Using CP2K with rev-vdW-DF2, I calculated the density, volume per atom and minimum direct gap of 10 crystals that contain zirconium, and these are the values. The mean atomic mass is taken from the formula and is not an output of the calculations.

| crystal | structure | mean atomic mass (u) | density (g/cm³) | volume per atom (Å³) | minimum direct gap (eV) |
|---|---|---|---|---|---|
| ZrHfO4 | I4_1/a | 55.6 | 8.31 | 11.119 | 4.338 |
| Zr3HfO8 | Amm2 | 48.3 | 7.15 | 11.221 | 4.181 |
| ZrHfO4 | P2_1/c | 55.6 | 7.32 | 12.619 | 3.595 |
| Zr2HfTiO8 | C222 | 44.7 | 5.45 | 13.618 | 2.905 |
| ZrTiPb2O6 | P4mm | 64.9 | 7.75 | 13.924 | 2.774 |
| SrZrO3 | Imma | 45.4 | 5.32 | 14.158 | 3.654 |
| Ba2ZrO4 | I4/mmm | 61.4 | 5.95 | 17.140 | 3.257 |
| ZrSeS | P-3m1 | 67.4 | 4.67 | 23.994 | 1.175 |
| ZrHf3Se8 | C2/m | 104.9 | 6.87 | 25.355 | 0.561 |
| ZrHfCl8 | P2 | 55.3 | 3.39 | 27.108 | 3.493 |

ZrHfO4 (I4_1/a) has the largest minimum direct gap in the table (4.338 eV), and ZrHf3Se8 has the smallest minimum direct gap (0.561 eV). As a tendency, the crystals whose volume per atom is larger have a smaller minimum direct gap. This does not hold for ZrHfCl8 and ZrTiPb2O6. With 27.108 Å³ against 13.924 Å³, ZrHfCl8 has the larger volume per atom, yet its minimum direct gap is larger: 3.493 eV against 2.774 eV.